Results for crystals that contain platinum: product of resistivity and mean free path and formation energy

The table lists the calculated product of resistivity and mean free path and formation energy of 7 crystals that contain platinum. All values were obtained with PBEsol in VASP.

```
crystal                resistivity × mean free path (×10⁻¹⁶ Ω m²)  formation energy (eV/atom)
In3Pt2 (P-3m1)                                              18.37                       -0.49
PtIrGe (half-Heusler)                                        9.71                       -0.25
In4Pt (Im-3m)                                                9.04                       -0.09
Cu3Pt (Pmmm)                                                 9.46                       -0.09
CoNi2Pt (Pmmm)                                               6.49                       -0.03
PtRu3 (P-6m2)                                                6.22                        0.00
FeCo2Pt (P-6m2)                                              8.23                        0.07
```

- The formation energy ranges from -0.49 eV/atom for In3Pt2 to 0.07 eV/atom for FeCo2Pt.
- The products of resistivity and mean free path and formation energies in the table are broadly anticorrelated: crystals with a larger product of resistivity and mean free path mostly show a lower formation energy.
- An exception to this trend is FeCo2Pt: its product of resistivity and mean free path is larger than that of CoNi2Pt (8.23 ×10⁻¹⁶ Ω m² vs 6.49 ×10⁻¹⁶ Ω m²), yet its formation energy is higher (0.07 eV/atom vs -0.03 eV/atom).